# Band gaps in a set of crystals of space group R3m

The table covers 8 crystals of space group R3m. Its columns give the band gaps, computed with PBEsol in VASP. Structural relaxation was done first, with LDA, not with the method used for the values here. One column is different: the mean atomic mass is taken from the formula, not from the calculations.

| crystal | band gap (eV) | mean atomic mass (u) |
|---|---|---|
| Zr3CN | 0.00 | 59.94 |
| Ge3Sn | 0.00 | 84.15 |
| In2SiS | 0.00 | 72.45 |
| CdHgAsI | 0.00 | 128.71 |
| SiGe3 | 0.34 | 61.49 |
| Al2SbAs | 0.56 | 62.66 |
| Si3SnO8 | 3.31 | 27.58 |
| TiSi3O8 | 4.36 | 21.68 |

Here band gap and mean atomic mass mostly move in opposite directions. A larger band gap usually comes with a lower mean atomic mass. Al2SbAs and Zr3CN break the pattern. With 0.56 eV against 0.00 eV, Al2SbAs has the larger band gap. Its mean atomic mass of 62.66 u is higher than the 59.94 u of Zr3CN.